We calculate the band gap and volume per atom of 14 crystals of space group R3m with optB88-vdW, using SIESTA 5.4.2, and collect the results in the table below. Note the difference in origin: the calculations give the other values, while the formula gives the mean atomic mass.

| crystal | band gap (eV) | volume per atom (Å³) | mean atomic mass (u) |
|---|---|---|---|
| PbTiO3 | 2.265 | 12.7 | 60.6 |
| BaTiO3 | 2.350 | 13.3 | 46.6 |
| AlCu2Pt | 0.000 | 13.5 | 87.3 |
| Si4Ge2PbC3 | 0.000 | 15.9 | 50.1 |
| InCuNCl | 0.000 | 16.2 | 57.0 |
| InAgNCl | 0.000 | 18.1 | 68.0 |
| InAuNCl | 0.000 | 18.3 | 90.3 |
| VCu3SeS3 | 0.947 | 20.2 | 52.1 |
| PdPtSe2 | 0.000 | 20.6 | 114.9 |
| PdPtTe2 | 0.000 | 24.2 | 139.2 |
| GeSb2S4 | 0.251 | 24.3 | 63.5 |
| GaAgTeSe | 0.000 | 26.2 | 96.0 |
| WTe2 | 0.865 | 26.9 | 146.3 |
| HgSnBiAs | 0.000 | 34.7 | 150.8 |

The volume per atom ranges from 12.7 Å³ for PbTiO3 up to 34.7 Å³ for HgSnBiAs. In general, a larger volume per atom goes with a higher mean atomic mass in this table. The tendency breaks for VCu3SeS3 and AlCu2Pt. With 20.2 Å³ against 13.5 Å³, the volume per atom of VCu3SeS3 is larger, yet its mean atomic mass (52.1 u) is lower than that of AlCu2Pt (87.3 u). Averaged over the 3 crystals that contain tellurium, the volume per atom comes to 25.8 Å³. The other crystals give a mean of 18.9 Å³. VCu3SeS3 (20.2 Å³) and PdPtSe2 (20.6 Å³) hardly differ in volume per atom. Their mean atomic mass values, 52.1 u and 114.9 u, differ clearly. Only one element changes in InCuNCl 16.2 Å³, InAgNCl 18.1 Å³, InAuNCl 18.3 Å³, moving down its group, and each step raises the volume per atom.